Below you find the defect formation energy and gap between filled and empty levels for 8 point defects in crystals that contain tungsten. The numbers are calculated values. We used PBE+D3(BJ) in GPAW 26.7.0.

| crystal | crystal structure | defect | defect formation energy (eV) | gap between filled and empty levels (eV) |
|---|---|---|---|---|
| W3MoS8 | P-6m2 | Mo-on-W antisite (site 1 of 2), cell of 48 atoms | -0.2 | 0.813 |
| WMoS4 | P-3m1 | Mo-on-W antisite, cell of 48 atoms | -0.2 | 0.773 |
| WMoSe2S2 | P3m1 | Mo-on-W antisite, cell of 24 atoms | -0.3 | 0.715 |
| WSeS | P3m1 | S vacancy (site 4 of 4), cell of 35 atoms | 3.7 | 0.364 |
| WMo3S8 | P-6m2 | W vacancy, cell of 47 atoms | 6.4 | 0.000 |
| WMoSe4 | P-6m2 | Se-on-W antisite, cell of 24 atoms | 4.8 | 0.000 |
| W2TeS3 | P3m1 | W vacancy (next to 3 S and 3 Te), cell of 23 atoms | 3.4 | 0.000 |
| WMo3Se4S4 | P3m1 | Mo vacancy (next to 3 S and 3 Se), cell of 35 atoms | 5.7 | 0.000 |

Compare the gap between filled and empty levels with the defect formation energy. On the whole, a larger gap between filled and empty levels comes with a lower defect formation energy. Compare the Mo-on-W antisite in W3MoS8 with the Mo-on-W antisite in WMoSe2S2. The gap between filled and empty levels is 0.813 eV for the Mo-on-W antisite in W3MoS8 and 0.715 eV for the Mo-on-W antisite in WMoSe2S2. By the tendency, you would expect the opposite of what we find: the defect formation energy of the Mo-on-W antisite in W3MoS8 is higher, -0.2 eV against -0.3 eV.